Crystals of space group P4/nmm that contain fluorine: band gaps

We ran WC calculations in FLEUR on 13 crystals of space group P4/nmm that contain fluorine, and what you see in the table are the resulting band gaps. One thing to keep in mind: the structures were relaxed beforehand with a different method, r2SCAN. Keep in mind that the mean atomic mass comes from the formula, not from the calculations.

| crystal | band gap (eV) | mean atomic mass (u) |
|---|---|---|
| SrClF | 5.78 | 47.4 |
| CaClF | 5.55 | 31.5 |
| BaClF | 5.29 | 63.9 |
| PbClF | 3.31 | 87.2 |
| SnClF | 2.28 | 57.7 |
| BaMgAsF | 1.51 | 63.9 |
| SrAgSF | 1.14 | 61.6 |
| BaCdAsF | 0.90 | 85.9 |
| BaScGeF | 0.58 | 68.5 |
| BaZnAsF | 0.20 | 74.2 |
| BaAlGeF | 0.00 | 64.0 |
| BaHgAsF | 0.00 | 108.0 |
| BaGaGeF | 0.00 | 74.7 |

Now compare mean atomic mass with band gap: crystals with a higher mean atomic mass mostly have a smaller band gap. Not every crystal fits, though. PbClF has a mean atomic mass of 87.2 u against 64.0 u for BaAlGeF, but its band gap, at 3.31 eV, is larger than the 0.00 eV of BaAlGeF.

If you look at BaClF and BaAlGeF, the mean atomic mass is close, 63.9 u versus 64.0 u, but the band gap is 5.29 eV versus 0.00 eV, which is a clear difference. Take BaZnAsF 0.20 eV, BaCdAsF 0.90 eV, BaHgAsF 0.00 eV. Only one element changes, down the group, and the band gap shows no steady rise or fall. With WC, the calculated band gaps usually come out smaller than the measured values.